The following table collects the calculated Poisson's ratio and bulk modulus of 9 crystals of four elements. The calculations were carried out in CP2K at the LDA level.

```
crystal            Poisson's ratio  bulk modulus (GPa)
Si4GeSnC2 (I-4)              0.213                 128
GeSnTeSe (P4/mmm)            0.231                  58
GaInSeS (P6_3mc)             0.265                  33
GaInGe2Te6 (P312)            0.275                  29
Cd2Sn2AsP3 (C2)              0.291                  66
CaScSiH (P-6m2)              0.299                  64
Al2GaInS6 (R3)               0.302                  98
Sc2AlGaO6 (Cm)               0.325                 172
Al4TeSeS2 (Pm)               0.329                  34
```

The bulk modulus gives no reliable indication of the Poisson's ratio in this set. Of all crystals listed, Al4TeSeS2 has the highest Poisson's ratio (0.329) and Si4GeSnC2 the lowest (0.213).